The elastic constant C13 and Poisson's ratio of 8 crystals of space group R-3m that contain fluorine follow, all computed in UPET with PET-MAD-S 1.6.

```
crystal  C13 (GPa)  Poisson's ratio
CsRbF2       21.82            0.301
CsLuF4       35.22            0.304
Li4AgF5      36.41            0.393
BaHgF4       59.73            0.438
BaCdF4       61.09            0.420
Cd2NF        68.84            0.375
KClF2        20.31            0.362
KLuF4        32.54            0.280
```

The elastic constant C13 ranges from 20.31 GPa for KClF2 to 68.84 GPa for Cd2NF. A higher elastic constant C13 mostly goes with a higher Poisson's ratio. Compare Cd2NF with BaHgF4: the elastic constant C13 of Cd2NF is higher at 68.84 GPa (against 59.73 GPa), but its Poisson's ratio of 0.375 is lower than the 0.438 of BaHgF4. Compare also KLuF4 with KClF2: the higher elastic constant C13 belongs to KLuF4 at 32.54 GPa, against 20.31 GPa for KClF2, yet KLuF4 has the lower Poisson's ratio, 0.280 against 0.362.